**Crystals that contain sulfur and their density and mean nearest-neighbour distance**

The density and mean nearest-neighbour distance were calculated for 15 crystals that contain sulfur. The method is SevenNet-0. The program is SevenNet 0.13.0.

```
crystal           structure  density (g/cm³)  mean nearest-neighbour distance (Å)
SnPb6S7                 R-3             7.01                                2.974
Pd4Se5S3                 R3             6.63                                2.397
TaInSe2S2            P2_1/c             6.41                                2.488
ZnCd2HgS4                Cm             5.16                                2.462
MgCd3S4              P2_1/m             5.05                                2.690
Cd2SeS                F-43m             4.96                                2.610
Ge2Sb2TeSe2S2            Cm             4.85                                2.577
Fe3Co3S8               R-3m             4.81                                2.180
SrSO3                P2_1/m             3.82                                1.762
MgZn5S6                  R3             3.63                                2.369
K2Ga2TeSO2             Pmm2             3.60                                2.246
NaLiNb2S6               R32             3.22                                2.483
KCrS2                  R-3m             3.11                                2.623
BeSO4                   I-4             2.37                                1.506
NaLiS          half-Heusler             1.70                                2.699
```

The density is highest for SnPb6S7 (7.01 g/cm³) and lowest for NaLiS (1.70 g/cm³). Knowing the density does not help to predict the mean nearest-neighbour distance in this set. Mean density of the 4 crystals that contain selenium: 5.71 g/cm³. Mean density of the others: 3.95 g/cm³.